Density and elastic constant C12: results for crystals that contain aluminium

Calculations with PET-OMat-S in UPET 0.3.1 gave density and elastic constant C12 for 11 crystals that contain aluminium, as tabulated below. Mean atomic mass comes directly from the chemical formula, not from the calculations.

```
crystal,structure,mean atomic mass (u),density (g/cm³),C12 (GPa)
AlCoNiIr,F-43m,84,11.197,193.27
AlGa4P3N2,R3m,43,4.223,57.61
MnAl2,P4/mmm,36,3.766,3.59
Al3GaS6,R3,34,3.194,66.07
Al2CdSe4,spinel,69,4.856,56.06
La2AlNiO6,R-3,46,6.586,147.79
Nb6AlPt,P-4m2,97,9.165,108.46
Al4Ni3Cu2Ru,P3m1,51,6.136,121.67
AlFeCo3Pd3,P-4m2,72,9.197,131.97
ScHfAl,P4/nmm,83,6.309,82.15
CsSrAl7Ge,P4mm,48,3.388,22.84
```

Elastic constant C12 is highest for AlCoNiIr (193.27 GPa) and lowest for MnAl2 (3.59 GPa). Elastic constant C12 and density tend to rise together: where elastic constant C12 is higher, density is usually higher.

The tendency does not hold for Al3GaS6 and MnAl2. With elastic constant C12 values of 66.07 GPa and 3.59 GPa, the density of Al3GaS6 is lower: 3.194 g/cm³ against 3.766 g/cm³. The 3 entries that contain nickel have an average elastic constant C12 of 154.24 GPa, compared with 66.09 GPa for all other entries.

Not every crystal here is known to be makeable, since calculations of this kind do not show that. Some exist only on paper.